**Elastic constant C44, c-axis Drude plasma energy and volume per atom of crystals that contain yttrium**

For 6 crystals that contain yttrium, the table gives elastic constant C44, c-axis Drude plasma energy and volume per atom as calculated with PBEsol in VASP.

```
crystal           C44 (GPa)  c-axis Drude plasma energy (eV)  volume per atom (Å³)
Y3Zn2Ag (P4/mmm)      41.37                             2.74                  22.1
YGa2 (P6/mmm)         62.94                             4.28                  20.2
YNi2Si2 (I4/mmm)      88.45                             5.95                  14.6
YZrN2 (R-3m)         170.24                             6.41                  12.9
YC2 (P6/mmm)         195.46                             6.97                   9.7
YCu5 (P6/mmm)         50.91                             7.49                  14.3
```

- Elastic constant C44 and volume per atom tend to move in opposite directions, a higher elastic constant C44 mostly paired with a smaller volume per atom.
- YGa2 and YCu5 run against this: YGa2 has the higher elastic constant C44 (62.94 GPa against 50.91 GPa), yet its volume per atom is larger (20.2 Å³ against 14.3 Å³).
- YC2 has the highest elastic constant C44, 195.46 GPa, and Y3Zn2Ag the lowest, 41.37 GPa.